### Table of formation energy, Debye temperature and longitudinal speed of sound for crystals that contain aluminium

The table below lists the formation energy, Debye temperature and longitudinal speed of sound of 13 crystals that contain aluminium, which I calculated with PET-OMAD-S in UPET 0.3.1.

| crystal | formation energy (eV/atom) | elastic Debye temperature (K) | longitudinal speed of sound (km/s) |
|---|---|---|---|
| AlGaCu2Te4 (I-4) | -0.25 | 219 | 3.8 |
| Al3Ga2InSb6 (P1) | -0.10 | 240 | 4.1 |
| AlCu2Ag2 (I4mm) | -0.05 | 258 | 4.3 |
| AlGaInAs3 (Cm) | -0.30 | 284 | 4.5 |
| AlGaSbAs (Pm) | -0.21 | 294 | 4.6 |
| NbAlCu2 (Heusler) | -0.07 | 276 | 5.0 |
| Al3SbAs2 (Imm2) | -0.31 | 335 | 5.2 |
| AlInS3 (R32) | -0.81 | 369 | 5.8 |
| Al2AsP (P2_1/m) | -0.23 | 395 | 6.1 |
| Nb4AlRuC2 (P-3m1) | -0.48 | 479 | 6.4 |
| Al8AsP7 (Cm) | -0.28 | 458 | 7.0 |
| Al2Ga3InN6 (Cm) | -0.77 | 604 | 7.4 |
| Sc6Al3GaN10 (Amm2) | -1.57 | 903 | 9.7 |

I obtain the highest formation energy for AlCu2Ag2, with -0.05 eV/atom, and the lowest for Sc6Al3GaN10, with -1.57 eV/atom. In general, the Debye temperature is lower where the formation energy is higher, though not in every case.

This does not hold for NbAlCu2 and AlGaCu2Te4. Although the formation energy of NbAlCu2 is higher (-0.07 eV/atom compared with -0.25 eV/atom), its Debye temperature of 276 K is higher than the 219 K of AlGaCu2Te4. A similar departure occurs for Al2AsP relative to AlGaInAs3: the formation energy is higher for Al2AsP (-0.23 eV/atom versus -0.30 eV/atom), but the Debye temperature is higher for Al2AsP (395 K versus 284 K). Separating the 3 crystals that contain copper from the rest gives mean formation energies of -0.12 eV/atom and -0.51 eV/atom, respectively.

Calculations of this kind cannot tell whether every crystal listed here can be synthesised, and some are known only as computed structures.